I ran PBEsol calculations in VASP on 14 crystals that contain barium, and the table below collects their density, volume per atom and density of states near the Fermi level.

| crystal | structure | density (g/cm³) | volume per atom (Å³) | DOS within 0.2 eV of the Fermi level (states/eV per atom) |
|---|---|---|---|---|
| Ba3Ca | Cu3Au type | 3.5 | 54.11 | 1.9 |
| BaTi2SnS6 | P4/mmm | 4.3 | 21.00 | 0.3 |
| Ba3Al2Sn2 | Immm | 4.8 | 34.48 | 0.4 |
| BaAlGe | I4_1md | 4.8 | 27.05 | 0.7 |
| BaGe2P2 | I4/mmm | 5.0 | 23.08 | 0.4 |
| Ba2Ge3 | Imm2 | 5.3 | 31.09 | 0.6 |
| BaZn | CsCl type | 5.3 | 31.73 | 0.7 |
| BaVSO2 | P4/mmm | 5.6 | 14.98 | 0.4 |
| BaIn2SnO6 | P4/mmm | 6.8 | 14.23 | 0.9 |
| Ba2CeRuO6 | Fm-3m | 6.9 | 14.73 | 0.4 |
| BaHfTi2O6 | R32 | 7.0 | 11.96 | 0.4 |
| BaFeCoAs2 | I-4m2 | 7.0 | 18.94 | 0.6 |
| Ba2TaAsO6 | P4/mmm | 7.5 | 13.90 | 0.1 |
| BaCaTa2O6 | P4/mmm | 8.1 | 13.08 | 0.2 |

As a rule, the volume per atom is smaller where the density is higher, with some exceptions. I note an exception in BaZn and BaTi2SnS6. The density is 5.3 g/cm³ for BaZn and 4.3 g/cm³ for BaTi2SnS6, and the volume per atom is 31.73 Å³ and 21.00 Å³, so the volume per atom of BaZn is larger.

Density follows from mean atomic mass divided by volume per atom. For BaZn the mass, 101.36 u, exceeds that of BaTi2SnS6, 54.41 u, by more than its volume per atom exceeds that of BaTi2SnS6, so BaZn ends up the denser crystal. Of all entries, Ba3Ca shows the largest volume per atom, 54.11 Å³. At the other end is BaHfTi2O6, with 11.96 Å³.